## Crystals that contain tellurium, with transverse speed of sound and mean nearest-neighbour distance

The table lists transverse speed of sound and mean nearest-neighbour distance for 12 crystals that contain tellurium. All values were calculated with PBEsol in VASP.

| crystal | structure | transverse speed of sound (km/s) | mean nearest-neighbour distance (Å) |
|---|---|---|---|
| Ba2FeTeO6 | Fm-3m | 3.32 | 2.2073 |
| Sr3CaTe4 | Pm-3m | 2.16 | 3.2721 |
| Zn5Te3Se2 | R3m | 2.12 | 2.5150 |
| Mg2TeSe | P-4m2 | 1.91 | 2.6415 |
| Zn3CdTe4 | P-43m | 1.88 | 2.6598 |
| CdSn2Te2Se | P3m1 | 1.76 | 3.0017 |
| BaTe3 | P-42_1m | 1.76 | 3.1152 |
| In3AgSb2Te2 | P-4m2 | 1.70 | 2.7866 |
| AlCd2AuTe4 | I-42m | 1.63 | 2.6935 |
| TlCuTe2 | I-42d | 1.55 | 2.6342 |
| NbAg3Te3S | R3m | 1.53 | 2.5223 |
| Cd3HgTe2Se2 | P3m1 | 1.48 | 2.6901 |

Knowing the transverse speed of sound of a crystal here says little about its mean nearest-neighbour distance. Ba2FeTeO6 has the highest transverse speed of sound in the table, at 3.32 km/s. Cd3HgTe2Se2 has the lowest, at 1.48 km/s.